The table lists the volume per atom, Young's modulus and formation energy of 14 crystals that contain cadmium, calculated with PET-OMAD-S in UPET 0.3.1. Mean atomic masses are taken from the formulas, not from the calculations.

```
crystal	structure	volume per atom (Å³)	mean atomic mass (u)	Young's modulus (GPa)	formation energy (eV/atom)
Zn2Cd3HgTe6	Cm	32.1	119.51	41	-0.33
Cd3Sb2	Pn-3m	30.0	116.15	10	0.15
Cd3Te2Se	P3m1	32.1	111.90	38	-0.43
MgCd6Te6Se	Cm	33.2	110.24	35	-0.46
ZnCd3Te3Se	R3m	31.0	108.05	42	-0.42
Ti2CdPb	Pmmm	19.0	103.84	105	0.00
Ti2CdPb	Imma	18.9	103.84	101	-0.01
MgCd3Te2Se2	Pm	30.8	96.83	36	-0.58
In2CdSnAs3P	P1	27.4	89.56	67	-0.13
AlInCdSe4	I-4	26.5	81.44	45	-0.65
ZnCd2S3	P3m1	22.8	64.40	56	-0.67
Mg2Cd2P2BrCl	C2	27.2	56.34	27	-0.68
MgCdS2	P3m1	23.6	50.21	45	-1.03
Al5Cd	P2/m	17.2	41.22	69	0.07
```

The Young's modulus mostly falls as the volume per atom rises: a larger volume per atom tends to mean a lower Young's modulus. Zn2Cd3HgTe6 and Mg2Cd2P2BrCl run against this: Zn2Cd3HgTe6 has the larger volume per atom (32.1 Å³ against 27.2 Å³), yet its Young's modulus is higher (41 GPa against 27 GPa). The tendency also fails for Cd3Te2Se and Cd3Sb2: with 32.1 Å³ against 30.0 Å³, Cd3Te2Se has a larger volume per atom, while its Young's modulus of 38 GPa is higher than Cd3Sb2's 10 GPa.